**The band gaps of crystals that contain thallium**

Using GPAW with WC, the band gaps were calculated for 18 crystals that contain thallium, and the results are gathered in the table. The crystal structures had been relaxed beforehand with r2SCAN. Note on the columns: the mean atomic mass is derived from the formula, not from the calculations.

| crystal | structure | band gap (eV) | mean atomic mass (u) |
|---|---|---|---|
| Tl2CdCl4 | I4/mmm | 2.69 | 95 |
| InTlS2 | I4/mcm | 0.73 | 96 |
| TlPbI3 | Cmcm | 1.99 | 158 |
| Zn3TlAs2P | P-6m2 | 0.00 | 83 |
| TaTlPt | half-Heusler | 1.00 | 193 |
| TlSb2 | P6/mmm | 0.00 | 149 |
| TlCu4S3 | P4/mmm | 0.00 | 69 |
| Sc2TlP3 | P-6m2 | 0.00 | 65 |
| TlCuSeS | P-4 | 0.00 | 95 |
| InTlSb4 | P6/mmm | 0.00 | 134 |
| InTlSe2 | R3m | 0.23 | 119 |
| YTlS2 | R-3m | 1.37 | 89 |
| Ba2TlPCl2 | P-6m2 | 0.61 | 97 |
| CsTlICl | P4mm | 2.64 | 125 |
| InTlTe2 | I4/mcm | 0.50 | 144 |
| CsScTl2F6 | I4/m | 3.99 | 70 |
| Tl2SnF6 | Fm-3m | 4.33 | 71 |
| MgTlBi | P4/nmm | 0.00 | 146 |

Although TlCu4S3 and CsScTl2F6 are almost identical in mean atomic mass (69 u versus 70 u), they differ noticeably in band gap (0.00 eV versus 3.99 eV). For these crystals, the mean atomic mass and the band gap appear to vary independently of each other.